For 8 elemental crystals, the mean nearest-neighbour distance, density and Fermi velocity were calculated with PBE using GPAW. The values are given below.

```
crystal  structure  mean nearest-neighbour distance (Å)  density (g/cm³)  mean Fermi velocity (×10⁵ m/s)
Nb          P6/mmm                                2.676             8.38                            4.50
Al        I4_1/amd                                2.732             2.33                           13.70
Ta             fcc                                2.987            15.94                            5.50
Ge             fcc                                3.025             6.16                           15.52
Sn            Cmmm                                3.080             6.74                           13.07
Sb           Pm-3m                                3.108             6.73                           15.54
Cd             fcc                                3.171             8.28                           14.58
Bi          P4/nmm                                3.275             9.95                           11.18
```

The highest Fermi velocity in the table is found for Sb (15.54 ×10⁵ m/s), and the lowest Fermi velocity for Nb (4.50 ×10⁵ m/s). Where a crystal has a higher Fermi velocity than another, its density is in most cases lower. An exception is found for Sb and Al: Sb has the higher Fermi velocity of the two (15.54 ×10⁵ m/s against 13.70 ×10⁵ m/s), yet its density is higher (6.73 g/cm³ against 2.33 g/cm³).